Calculated effective electron mass, formation energy and band gap for crystals that contain iodine

Below are calculated values of the effective electron mass, formation energy and band gap for 8 crystals that contain iodine. The method throughout was PBE+D3(BJ), run in GPAW. Mean atomic masses are worked out from the formulae alone and are not part of the computed results.

```
crystal    structure  mean atomic mass (u)  electron mass (mₑ)  formation energy (eV/atom)  band gap (eV)
ZrTiI2N2        Pmm2                  70.2               0.340                      -1.450            0.4
Mg2AsI           R3m                  62.6               0.160                      -0.663            0.8
HfAsI           P3m1                 126.8               0.476                      -0.827            1.2
BiSbSe2I2     Pmc2_1                 123.7               0.263                      -0.535            1.4
LuTlPI           R3m                 134.3               0.591                      -1.037            1.6
LiBiI4          C2/m                 120.6               0.409                      -1.026            2.0
YBiI6             R3                 132.4               2.005                      -1.293            2.8
Na3HI2        P4/mmm                  54.0               0.634                      -0.977            3.7
```

Taken across the table, the crystals with the larger band gap mostly show the larger effective electron mass too. It does not hold for Mg2AsI against ZrTiI2N2: band gap 0.8 eV against 0.4 eV, but effective electron mass 0.160 mₑ against 0.340 mₑ, so the effective electron mass of Mg2AsI is smaller. The largest effective electron mass in the table belongs to YBiI6 (2.005 mₑ), and the smallest to Mg2AsI (0.160 mₑ).